Included here are 17 crystals of space group P-3m1, each with its Fermi velocity and density of states near the Fermi level. The calculations were carried out in SIESTA at the LDA level. All structures were relaxed with PBEsol in an earlier step, and were not relaxed again for these calculations.

| crystal | mean Fermi velocity (×10⁵ m/s) | DOS within 0.2 eV of the Fermi level (states/eV per atom) |
|---|---|---|
| NiPd | 2.0 | 1.985 |
| NiIr | 2.7 | 1.566 |
| NiRu | 2.7 | 1.464 |
| NiAg | 2.5 | 1.173 |
| SrTiI2 | 2.2 | 0.853 |
| SrSnI2 | 3.6 | 0.746 |
| AlNi | 3.9 | 0.659 |
| WMo2 | 7.7 | 0.558 |
| MnPdTe2 | 5.0 | 0.548 |
| NbMo2 | 7.6 | 0.538 |
| CrFeTe2 | 3.6 | 0.530 |
| TaMo2 | 7.4 | 0.505 |
| WMoN2 | 7.5 | 0.436 |
| AgPdSn2 | 9.9 | 0.356 |
| CuPdSn2 | 10.2 | 0.335 |
| Hf2CN | 5.5 | 0.292 |
| TiMoN2 | 3.7 | 0.268 |

- At 1.985 states/eV per atom, the density of states near the Fermi level of NiPd is the highest in the table, whereas that of TiMoN2, at 0.268 states/eV per atom, is the lowest.
- As a rule, though not without exception, a higher Fermi velocity is accompanied by a lower density of states near the Fermi level in this set.
- One counter-example is WMo2, whose Fermi velocity of 7.7 ×10⁵ m/s is higher than the 3.7 ×10⁵ m/s of TiMoN2. Even so, its density of states near the Fermi level is higher, at 0.558 states/eV per atom compared with 0.268 states/eV per atom.
- The mean density of states near the Fermi level is 1.369 states/eV per atom for the 5 crystals that contain nickel and 0.497 states/eV per atom for those that do not.